# Change in volume per atom and density of states near the Fermi level of point defects in crystals that contain phosphorus

Below are calculated change in volume per atom and density of states near the Fermi level for 9 point defects in crystals that contain phosphorus. Method: PBEsol, program: VASP 6.6.1.

```
crystal    crystal structure                      defect  change in volume (%)  DOS within 0.4 eV of the Fermi level (states/eV per atom)
Ca2Cu6P5              I4/mmm                      10% Te                  6.93                                                       0.31
BaIr2P2               I4/mmm  Rb-doped, cell of 25 atoms                  0.77                                                       0.43
Ti2SbP              P6_3/mmc  Ge-doped, cell of 32 atoms                 -1.10                                                       0.52
Mo2As3P                   Cm  Sn-doped, cell of 36 atoms                  1.81                                                       0.36
Al2In2PN3               Pmm2  Mg-doped, cell of 32 atoms                  0.69                                                       0.10
Nb2AsP                    Cm                    16.7% Hf                  2.00                                                       0.49
Ru2P            antifluorite  Fe-doped, cell of 24 atoms                 -0.56                                                       1.06
MgCuPI                  Pmm2                    12.5% Te                  2.15                                                       0.42
Ga2PN                   P3m1                       25% C                 -0.66                                                       0.11
```

Fe-doped Ru2P has the highest density of states near the Fermi level in the table at 1.06 states/eV per atom, and Mg-doped Al2In2PN3 the lowest at 0.10 states/eV per atom. There is no clear trend linking density of states near the Fermi level to change in volume per atom among these crystals.